Computed electron affinity, ionisation energy and band gap of selected sheets that contain antimony

For 17 sheets that contain antimony, electron affinity, ionisation energy and band gap were computed at the HSE06@PBE level using GPAW and are summarized in the table. Input structures were relaxed with PBEsol in a separate step.

| crystal | electron affinity (eV) | ionisation energy (eV) | band gap (eV) |
|---|---|---|---|
| BiSb3Te4SeS | 4.062 | 5.1 | 1.080 |
| Sb2TeSe2 | 4.071 | 5.2 | 1.137 |
| Bi4Sb2Te9 | 4.112 | 5.3 | 1.207 |
| BiSb3Te2Se2S2 | 4.298 | 5.4 | 1.060 |
| Bi4Sb2Te7S2 | 4.314 | 5.4 | 1.095 |
| Sb2SeS2 | 4.049 | 5.5 | 1.410 |
| Bi2Sb2TeSe5 | 4.720 | 5.8 | 1.093 |
| Bi4Sb4Te4Se7S | 4.429 | 5.8 | 1.416 |
| Bi5SbSe9 | 4.780 | 6.0 | 1.202 |
| HgSbSe3 | 4.757 | 6.0 | 1.227 |
| BiSbTeSeS | 4.487 | 6.0 | 1.537 |
| Bi4Sb2TeS8 | 4.902 | 6.1 | 1.207 |
| Bi4Sb2S9 | 5.000 | 6.3 | 1.251 |
| BiSbTeS2 | 4.569 | 6.3 | 1.726 |
| BiSbI6 | 3.606 | 6.5 | 2.940 |
| HgSbS3 | 4.625 | 6.8 | 2.176 |
| BiSbBr6 | 3.880 | 7.2 | 3.315 |

- Crystals with a higher ionisation energy tend to have a larger band gap.
- For Bi2Sb2TeSe5 and Bi4Sb2Te9 the trend does not hold: Bi2Sb2TeSe5 has the higher ionisation energy (5.8 eV, 5.3 eV for Bi4Sb2Te9), and its band gap of 1.093 eV is smaller than the 1.207 eV of Bi4Sb2Te9.
- A second exception is Bi4Sb2TeS8 against Bi4Sb4Te4Se7S: the ionisation energy of Bi4Sb2TeS8 is higher (6.1 eV against 5.8 eV), yet its band gap is smaller (1.207 eV against 1.416 eV).